# Table of formation energy, transverse speed of sound and shear modulus for crystals of space group Pm

This table covers 15 crystals of space group Pm. For each crystal it gives the formation energy, transverse speed of sound and shear modulus. The values come from calculations with MACE-MPA-0, run in MACE 0.3.16.

```
crystal       formation energy (eV/atom)  transverse speed of sound (km/s)  shear modulus (GPa)
Fe2TeSeS2                         -0.297                               3.1                 63.8
AlCu3Ag3Sn                         0.006                               1.6                 21.9
Si14GeC                            0.107                               4.2                 45.0
Sc4GaInN6                         -1.245                               4.4                107.7
Zr7NiSi8                          -0.792                               3.7                 74.0
Sc2AlGa3N6                        -0.822                               4.2                 99.6
HfTa2NbV2C4                       -0.530                               3.2                109.7
SrHfZnCd3Sb4                      -0.239                               1.4                 14.0
Zr2HfNiSi4                        -0.636                               2.8                 54.2
HfTiMoN3                          -1.283                               3.3                101.2
MgCdHg2Te3S                       -0.448                               1.5                 13.7
NiPd2RuSi4                        -0.542                               3.1                 70.9
MgCdO2                            -1.911                               2.5                 29.5
Ga2B2SbAsN2                       -0.044                               2.6                 37.5
Sn2BiSb3Te8                       -0.103                               1.2                  9.0
```

As a rule, a higher shear modulus goes with a higher transverse speed of sound in this table. HfTa2NbV2C4 and Si14GeC form an exception. HfTa2NbV2C4 has the higher shear modulus of the two, with 109.7 GPa against 45.0 GPa. Its transverse speed of sound, however, is lower, with 3.2 km/s against 4.2 km/s.